## Ionisation energy, electron affinity and band gap for films with (11-20) faces: calculated values

The table below lists ionisation energy, electron affinity and band gap for 8 films with (11-20) faces, all calculated with WC in Quantum ESPRESSO. The geometries come from an earlier relaxation with PBEsol.

\begin{tabular}{lrrrrr}
\hline
crystal & crystal structure & film & ionisation energy (eV) & electron affinity (eV) & band gap (eV) \\
\hline
YCuSO(11-20) & R3m & 9.5 Å & 4.134 & 2.5 & 1.6 \\
BaZrS3(11-20) & P3m1 & 8.9 Å & 4.382 & 2.8 & 1.6 \\
Pb2SeS(11-20) & R-3m & 8.5 Å & 4.632 & 3.5 & 1.1 \\
Ge2SnSe2S(11-20) & P3m1 & 7.9 Å & 4.816 & 4.0 & 0.8 \\
MgCdTeS(11-20) & – & 8 Å, Te at the surface & 5.045 & 3.7 & 1.3 \\
Tl3IBr2(11-20) & P-6m2 & 9.1 Å & 5.136 & 2.8 & 2.3 \\
Hg5Se4S(11-20) & R3m & 6.5 Å & 5.295 & 4.6 & 0.7 \\
CdSe(11-20) & wurtzite & 8.6 Å & 5.809 & 4.3 & 1.5 \\
\hline
\end{tabular}

The ionisation energy runs from 4.134 eV for YCuSO(11-20) up to 5.809 eV for CdSe(11-20). The electron affinity and the ionisation energy tend to go up together: where the electron affinity is larger, the ionisation energy is mostly higher as well.

Look at Ge2SnSe2S(11-20) and Tl3IBr2(11-20) to see that the rule is not strict: Ge2SnSe2S(11-20) has a larger electron affinity (4.0 eV against 2.8 eV), but a lower ionisation energy (4.816 eV against 5.136 eV). A mean ionisation energy of 5.138 eV holds for the 4 crystals that contain selenium, while the rest average 4.674 eV.